**Computed electron affinity and band gap of selected films that contain arsenic**

Each row of the table is one of 6 films that contain arsenic. The columns give the electron affinity and band gap. All entries were obtained with r2SCAN in VASP 6.6.1. Before these calculations, all structures were relaxed with PBEsol.

| crystal | crystal structure | film | electron affinity (eV) | band gap (eV) |
|---|---|---|---|---|
| BaZn2As2(101) | I4/mmm | 3.9 Å | 3.237 | 0.88 |
| Al3SbAsP(010) | Cm | 4.1 Å | 3.700 | 2.10 |
| AlBAsN(010) | Cm | 5.3 Å | 3.734 | 1.70 |
| Ga5SbAs4(11-20) | R3m | 8.1 Å | 3.958 | 1.11 |
| AlGaSbAs(11-20) | R3m | 8.3 Å | 4.088 | 1.05 |
| Al5SbAs4(11-20) | R3m | 8.2 Å | 4.234 | 1.18 |

In this table, the band gap does not follow the electron affinity in any clear way. The largest band gap in the table belongs to Al3SbAsP(010), with 2.10 eV. The smallest belongs to BaZn2As2(101), with 0.88 eV.